Calculated ionisation energy, minimum direct gap and electron affinity are given for 6 films that contain silicon. The calculations used PBE+D3(BJ) and were run in VASP. Geometry relaxation had been carried out with LDA and was not repeated here.

```
crystal         crystal structure              film  ionisation energy (eV)  minimum direct gap (eV)  electron affinity (eV)
SiGe2C(11-20)                 R3m             3.5 Å                   4.843                      1.0                   4.131
SiGeSn2(11-20)                R3m   8.4 Å, H-capped                   4.479                      1.0                   3.677
SiC(110)              zinc blende   4.6 Å, H-capped                   5.241                      2.9                   2.564
MgSiO3(001)                  Pnma             9.5 Å                   6.654                      3.6                   3.037
SiGe3(10-10)               P6_3mc  13.6 Å, H-capped                   4.322                      0.7                   3.663
Si2GeN4(010)               P2_1/m             7.4 Å                   5.751                      1.1                   4.669
```

A larger minimum direct gap mostly goes with a higher ionisation energy in this set. A counterexample is SiC(110) against Si2GeN4(010): its minimum direct gap is larger (2.9 eV against 1.1 eV), but its ionisation energy of 5.241 eV is lower than the 5.751 eV of Si2GeN4(010). The minimum direct gap ranges from 0.7 eV for SiGe3(10-10) to 3.6 eV for MgSiO3(001).